**Calculated density and mean nearest-neighbour distance of crystals that contain sulfur**

Calculated values of the density and mean nearest-neighbour distance are given below for 13 crystals that contain sulfur. They were obtained with PET-OMat-S, using UPET. The column of mean atomic masses is derived from the formulae and does not depend on the calculations.

```
crystal,structure,density (g/cm³),mean atomic mass (u),mean nearest-neighbour distance (Å)
NaAg3Sb4Se7S,R3m,6.044,89,2.8555
Mg3Te2S,P-3m1,4.219,60,2.8404
MgPb2SeS2,Imm2,6.392,97,2.7794
Cd2Sn2PbS5,I4/mmm,5.766,83,2.7337
InAgTeS,P1,5.320,96,2.6048
SrIn2S4,Cccm,3.932,64,2.5701
ZrS2,P2_1/c,4.094,52,2.5518
Mg2SeS,Ima2,2.653,40,2.5029
Pd4Se7S,R3,6.897,84,2.4510
Y3AlNiS7,P6_3,3.921,48,2.4242
LiScS2,R3m,2.060,29,2.3982
GeS2,P6_222,2.507,46,2.2619
Cu3PSe2S2,C2,4.807,55,2.2288
```

A tendency is seen for the mean atomic mass to increase with the density: crystals with a higher density mostly show a higher mean atomic mass. Comparison of Pd4Se7S with InAgTeS shows a departure from this pattern. The density of Pd4Se7S is higher (6.897 g/cm³ compared with 5.320 g/cm³), whereas its mean atomic mass is lower (84 u compared with 96 u). Despite the heavier atoms of InAgTeS, its density is lower than that of Pd4Se7S. This follows wholly from the larger volume per atom of InAgTeS, which is 29.8 Å³, compared with 20.3 Å³ for Pd4Se7S. A further exception is provided by Cu3PSe2S2 and SrIn2S4. The higher density is found for Cu3PSe2S2 (4.807 g/cm³ against 3.932 g/cm³), yet its mean atomic mass of 55 u is lower than the 64 u obtained for SrIn2S4. The atoms of SrIn2S4 occupy more volume than those of Cu3PSe2S2, with 26.9 Å³ per atom compared with 19.2 Å³. This is sufficient to make SrIn2S4 the less dense of the two, even though its atoms are heavier. A mean density of 5.359 g/cm³ is obtained for the 5 crystals that contain selenium, as compared with 3.977 g/cm³ for the others.